Electron affinity, ionisation energy and minimum direct gap of films with (0001) faces

Each of the 13 films with (0001) faces in the table was calculated with LDA in CP2K 2026.2, and the table gives the resulting electron affinity, ionisation energy and minimum direct gap. Before these calculations, all structures were relaxed with PBE.

| crystal | crystal structure | film | electron affinity (eV) | ionisation energy (eV) | minimum direct gap (eV) |
|---|---|---|---|---|---|
| Ge3N4(0001) | P6_3/m | 7.8 Å | 5.6 | 6.2 | 0.56 |
| Cu3AgO2(0001) | R-3m | 9.4 Å | 5.0 | 5.9 | 0.92 |
| In2O3(0001) | R-3c | 4.9 Å | 5.0 | 6.1 | 1.07 |
| Si3N4(0001) | P6_3/m | 4.4 Å | 4.9 | 6.3 | 1.42 |
| Si15P2N18(0001) | – | 7 Å, P at the surface | 4.7 | 6.1 | 1.67 |
| Ti3Se4(0001) | P6_3/m | 5.3 Å | 4.5 | 4.7 | 0.17 |
| Si15As2N18(0001) | – | 7 Å, As at the surface | 4.3 | 5.5 | 1.21 |
| Si15Sb2N18(0001) | – | 7 Å, Sb at the surface | 4.0 | 5.5 | 1.48 |
| ScInO3(0001) | R-3 | 9.7 Å | 4.0 | 6.7 | 2.68 |
| TiZnO3(0001) | R-3 | 18.8 Å | 3.8 | 6.8 | 3.04 |
| Al2O3(0001) | R-3c | 4.4 Å | 2.4 | 5.8 | 3.45 |
| La2O3(0001) | P-3m1 | 18.5 Å | 2.1 | 5.9 | 3.92 |
| Y2O3(0001) | R-3c | 12.7 Å | 1.3 | 3.8 | 2.57 |

In most pairs of crystals, the one with the larger minimum direct gap has the smaller electron affinity. The comparison of In2O3(0001) with Ti3Se4(0001) runs against the tendency: the minimum direct gap of In2O3(0001) is larger (1.07 eV against 0.17 eV), whereas its electron affinity is larger (5.0 eV against 4.5 eV). Likewise, Si15P2N18(0001) has the larger minimum direct gap when set against Si15As2N18(0001), at 1.67 eV versus 1.21 eV, while its electron affinity, at 4.7 eV, is larger than the 4.3 eV of Si15As2N18(0001).